Computed density of states near the Fermi level and work function of films with (001) faces

We run CP2K 2026.2 with LDA on 10 films with (001) faces and report their calculated density of states near the Fermi level and work function in the table. Before these calculations, we relax the crystal structures with r2SCAN.

\begin{tabular}{lrrrr}
\hline
crystal & crystal structure & film & DOS within 0.2 eV of the Fermi level (states/eV per atom) & work function (eV) \\
\hline
NiSi(001) & P2\_13 & 13.4 Å & 0.361 & 4.83 \\
TiSi2(001) & Cmcm & 7.1 Å & 0.458 & 4.64 \\
ScAs(001) & rock salt & 16.2 Å & 0.127 & 4.60 \\
ZrC(001) & rock salt & 14.0 Å & 0.164 & 4.48 \\
NiGe(001) & Pnma & 11.5 Å & 0.464 & 4.42 \\
CaBi2(001) & Cmcm & 6.8 Å & 1.004 & 4.20 \\
MgZn2(001) & C2/c & 4.8 Å & 0.443 & 4.03 \\
Al3Fe4(001) & I4/mmm & 9.8 Å & 0.565 & 3.77 \\
CrAl(001) & P4/nmm & 11.6 Å & 0.509 & 3.47 \\
Y(001) & fcc & 19.9 Å & 1.921 & 2.92 \\
\hline
\end{tabular}

Crystals with a higher density of states near the Fermi level mostly have a smaller work function. One exception involves NiSi(001) and ScAs(001). The density of states near the Fermi level of NiSi(001) is higher (0.361 states/eV per atom against 0.127 states/eV per atom), but its work function is larger (4.83 eV against 4.60 eV). NiSi(001) shows the largest work function in the table (4.83 eV), while Y(001) shows the smallest (2.92 eV).